## Crystals of space group I4_1md: formation energy and maximum atomic spin moment

Using GPAW 26.7.0 with PBE, the formation energy and maximum atomic spin moment were calculated for 7 crystals of space group I4_1md. The table below shows what came out. We should keep in mind that the mean atomic mass is not a calculated result. It is simply read off from the formula.

| crystal | formation energy (eV/atom) | max. spin moment of an atom (μB) | mean atomic mass (u) |
|---|---|---|---|
| HfVO4 | -2.797 | 0.999 | 48.90 |
| TiNbO4 | -2.782 | 0.295 | 34.13 |
| NbVO4 | -2.502 | 1.639 | 34.64 |
| NbCrO4 | -2.379 | 2.624 | 34.82 |
| VCrO4 | -2.108 | 2.347 | 27.82 |
| FeSbO4 | -1.278 | 2.653 | 40.27 |
| LaFeSi | -0.368 | 1.729 | 74.28 |

Among these crystals, the maximum atomic spin moment is largest for FeSbO4, where it reaches 2.653 μB. It is smallest for TiNbO4, at 0.295 μB. In this table, a higher formation energy mostly comes with a larger maximum atomic spin moment. We should read this as a tendency, since not every pair of crystals follows it. One exception is given by LaFeSi and NbCrO4, with values of formation energy of -0.368 eV/atom and -2.379 eV/atom and values of maximum atomic spin moment of 1.729 μB and 2.624 μB. Here the crystal with the higher formation energy, LaFeSi, has the smaller maximum atomic spin moment.